Calculations with MVS in VASP give the maximum atomic spin moment and density of states near the Fermi level of the 6 crystals of two elements shown in the table. Before these calculations, the structures were relaxed with PBEsol. The column for mean atomic mass reflects the formula alone, not the calculations.

| crystal | structure | mean atomic mass (u) | max. spin moment of an atom (μB) | DOS within 0.2 eV of the Fermi level (states/eV per atom) |
|---|---|---|---|---|
| MnGa4 | Im-3m | 66.77 | 1.11 | 0.365 |
| Co5Cu3 | R-3m | 60.66 | 1.90 | 0.919 |
| Ni5Cu3 | R-3m | 60.51 | 0.65 | 1.182 |
| CoNi7 | Fm-3m | 58.72 | 1.95 | 1.395 |
| MnCo | CsCl type | 56.94 | 3.31 | 1.131 |
| Mn3Si | Fm-3m | 48.22 | 2.60 | 0.674 |

The mean atomic mass broadly runs against the maximum atomic spin moment: crystals whose maximum atomic spin moment is larger mostly have a lower mean atomic mass. MnGa4 departs from this: its maximum atomic spin moment is larger than that of Ni5Cu3 (1.11 μB against 0.65 μB), yet its mean atomic mass is higher (66.77 u against 60.51 u). Among these crystals the maximum atomic spin moment is largest for MnCo (3.31 μB) and smallest for Ni5Cu3 (0.65 μB).